For 16 crystals of space group P6_3/mmc, the net spin moments per atom were calculated with LDA in FLEUR. The results follow. All structures had been relaxed with PBE before these calculations. The column of mean atomic mass derives from composition alone.

```
crystal  net moment per atom (μB)  mean atomic mass (u)
Pr2Ni2I                     0.961                   105
MnGaPt                      1.144                   107
GaRu3                       0.000                    93
TiCuBi                      0.158                   107
HfFe2                       0.902                    97
MnPtGe                      1.143                   108
MnInPt                      1.266                   122
Fe3Sn                       1.636                    72
CsCoCl3                     0.600                    60
TaFe2                       0.000                    98
Mn3Sn                       1.163                    71
TiFe2                       0.399                    53
CsCuCl3                     0.000                    61
FeSi                        0.610                    42
Pr2Co2I                     0.000                   105
Co                          1.583                    59
```

Sorting by net spin moment per atom gives no consistent order in mean atomic mass. MnGaPt and Mn3Sn are close in net spin moment per atom, at 1.144 μB and 1.163 μB, yet well apart in mean atomic mass, at 107 u and 71 u.